Below are 18 crystals that contain sulfur with their mean nearest-neighbour distance and density. The values come from calculations with r2SCAN+D3(BJ), run in VASP. Mean atomic mass is fixed by the formula. It is not an output of the calculations.

| crystal | structure | mean atomic mass (u) | mean nearest-neighbour distance (Å) | density (g/cm³) |
|---|---|---|---|---|
| ZrW3Te4S4 | P3m1 | 106.8 | 2.56 | 7.98 |
| HgS | Pnma | 116.3 | 2.37 | 7.81 |
| HgS | wurtzite | 116.3 | 2.56 | 7.49 |
| VW3Se2S6 | P3m1 | 79.4 | 2.41 | 7.14 |
| TiReTe2S2 | P3m1 | 92.2 | 2.52 | 6.88 |
| Ta2ReMoS8 | Cm | 75.0 | 2.41 | 6.78 |
| Hf2SnSe4S2 | Cm | 95.1 | 2.60 | 6.38 |
| PbS2 | P6_3mc | 90.4 | 2.68 | 6.20 |
| InSbTe2S | R3m | 104.8 | 2.84 | 6.09 |
| Hf2Sn2TeSe4S3 | Pm | 94.5 | 2.61 | 6.08 |
| MoSeS | Cm | 69.0 | 2.44 | 5.98 |
| BiSCl | Pnma | 92.2 | 2.71 | 5.94 |
| LaS | rock salt | 85.5 | 2.93 | 5.66 |
| HfNbS4 | P-3m1 | 66.6 | 2.50 | 5.34 |
| GeSeS | P2_1/m | 61.2 | 2.44 | 4.77 |
| ZrSeS | P3m1 | 67.4 | 2.60 | 4.59 |
| SnS2 | P6_3/mmc | 60.9 | 2.61 | 4.46 |
| TiMoS4 | R3m | 45.3 | 2.41 | 4.11 |

The mean nearest-neighbour distance varies without a clear pattern as the density changes. The largest value of the mean nearest-neighbour distance is 2.93 Å, for LaS. The smallest is 2.37 Å, for HgS (Pnma).

Calculations like these cannot tell whether every crystal here can be made. Some are known only on paper.